### A comparison of mean nearest-neighbour distance and density for crystals of space group I-4m2

The 12 crystals of space group I-4m2 in the table below are compared by their mean nearest-neighbour distance and density, which were computed with UPET 0.3.1 at the PET-OMAD-S level. While the other values come from the calculations, the mean atomic mass is fixed by the formula of each crystal. This type of calculation does not reveal whether each of these crystals can be made, and some of them have only been proposed on paper.

```
crystal      mean atomic mass (u)  mean nearest-neighbour distance (Å)  density (g/cm³)
Hg5SeS4                     121.0                               2.5563            7.731
MgCd4Te3Se2                 101.5                               2.7107            5.392
AlIn2Sb2As                   95.8                               2.6647            5.213
LiIn2BiS2                    84.9                               2.5345            5.260
ScInGeSe4                    78.3                               2.6899            5.546
Cd5SeS4                      76.9                               2.5367            5.032
GaIn4P5                      68.4                               2.4951            4.674
MgZn2Se3                     65.3                               2.4672            4.600
Zn5SeS4                      53.4                               2.3346            4.475
GaSi                         48.9                               2.5820            4.901
In2H2C                       48.7                               2.0249            4.472
LuScP2O8                     34.2                               1.6594            5.156
```

- The mean nearest-neighbour distance and the mean atomic mass appear to be linked, since a larger mean nearest-neighbour distance generally comes with a higher mean atomic mass in this set.
- When ScInGeSe4 and Hg5SeS4 are compared, the tendency is reversed: ScInGeSe4 has the larger mean nearest-neighbour distance, 2.6899 Å against 2.5563 Å, yet its mean atomic mass is lower, 78.3 u against 121.0 u.
- At 2.7107 Å, the mean nearest-neighbour distance of MgCd4Te3Se2 is the largest in the table, whereas LuScP2O8 has the smallest mean nearest-neighbour distance, with 1.6594 Å.